### Calculated defect formation energy, outward shift of the neighbours and maximum shift of a host atom of magnesium vacancies

Here we report calculated defect formation energy, outward shift of the neighbours and maximum shift of a host atom for 10 magnesium vacancies. All values come from SevenNet-l3i5 calculations run in SevenNet.

| crystal | crystal structure | defect | defect formation energy (eV) | mean outward shift of neighbours (Å) | max. shift of a host atom (Å) |
|---|---|---|---|---|---|
| Mg2ZnO3 | C2/m | Mg vacancy (site 1 of 2), cell of 23 atoms | 7.278 | 0.1 | 0.14 |
| MgTe | wurtzite | Mg vacancy, cell of 35 atoms | 0.481 | -0.2 | 0.24 |
| Mg2Zn3SeS4 | R3m | Mg vacancy (next to 3 S and 1 Se), cell of 29 atoms | 5.077 | -0.2 | 0.18 |
| RbMgF3 | cubic perovskite | Mg vacancy, cell of 34 atoms | 11.141 | 0.3 | 0.27 |
| Mg5Pb | R32 | Mg vacancy (next to 9 Mg and 3 Pb), cell of 23 atoms | 0.430 | 0.0 | 0.10 |
| Mg2BiO4 | spinel | Mg vacancy, cell of 27 atoms | 6.660 | 0.2 | 0.30 |
| MgGeO3 | R-3 | Mg vacancy, cell of 39 atoms | 7.933 | 0.1 | 0.17 |
| Mg2ZnCdO4 | Pm | Mg vacancy (site 2 of 2), cell of 31 atoms | 7.827 | 0.3 | 0.58 |
| Mg4ZnO5 | I4/m | Mg vacancy, cell of 39 atoms | 6.925 | 0.1 | 0.20 |
| Mg8SiGe3 | Pm-3m | Mg vacancy, cell of 23 atoms | 0.869 | 0.0 | 0.16 |

The defect formation energy and the outward shift of the neighbours largely go together in this set: a higher defect formation energy usually comes with a larger outward shift of the neighbours. One exception is given by the Mg vacancy in Mg2ZnO3 and the Mg vacancy in Mg2BiO4: the defect formation energy is higher for the Mg vacancy in Mg2ZnO3 (7.278 eV) than for the Mg vacancy in Mg2BiO4 (6.660 eV), while the outward shift of the neighbours is smaller for the Mg vacancy in Mg2ZnO3 (0.1 Å) than for the Mg vacancy in Mg2BiO4 (0.2 Å). The defect formation energy ranges from 0.430 eV for the Mg vacancy in Mg5Pb to 11.141 eV for the Mg vacancy in RbMgF3. Splitting the table, we find a mean defect formation energy of 7.325 eV for the 5 crystals that contain oxygen and of 3.600 eV for all others.

We treat the defects as neutral and take their energies with respect to exchanging atoms with the pure elements.